**Films with (11-20) faces that contain germanium and their minimum direct gap and ionisation energy**

We calculated the minimum direct gap and ionisation energy of 10 films with (11-20) faces that contain germanium with r2SCAN, using GPAW 26.7.0, and the results are collected in the table. Before these calculations, the structures had been relaxed with a different method, PBEsol.

| crystal | crystal structure | film | minimum direct gap (eV) | ionisation energy (eV) |
|---|---|---|---|---|
| SiGe2Sn(11-20) | R3m | 6.2 Å, H-capped | 1.678 | 4.8 |
| GeTe(11-20) | – | 10 Å, Ge at the surface | 0.721 | 4.9 |
| Si2GeC(11-20) | P3m1 | 6.8 Å | 0.684 | 4.6 |
| Ge(11-20) | P6_3/mmc | 6.0 Å, H-capped | 2.588 | 5.1 |
| SiGe(11-20) | wurtzite | 5.8 Å, H-capped | 2.853 | 5.3 |
| Ge3Pb2Te5(11-20) | – | 10 Å, Pb at the surface | 0.367 | 4.0 |
| Si2Ge5C(11-20) | P3m1 | 7.5 Å | 0.765 | 5.1 |
| SiGeSn2(11-20) | R3m | 4.3 Å, H-capped | 2.191 | 5.1 |
| SnGeSiC(11-20) | P3m1 | 7.4 Å | 0.474 | 4.7 |
| BeGeAs2(11-20) | R3m | 7.6 Å | 0.856 | 5.2 |

The ionisation energy and the minimum direct gap tend to move together. A higher ionisation energy usually comes with a larger minimum direct gap, but not in every case. One exception is Si2Ge5C(11-20) compared with SiGe2Sn(11-20). Although the ionisation energy of Si2Ge5C(11-20) is higher, at 5.1 eV against 4.8 eV, its minimum direct gap of 0.765 eV is smaller than the 1.678 eV of SiGe2Sn(11-20). Of all the crystals listed, SiGe(11-20) has the highest ionisation energy (5.3 eV) and Ge3Pb2Te5(11-20) the lowest (4.0 eV).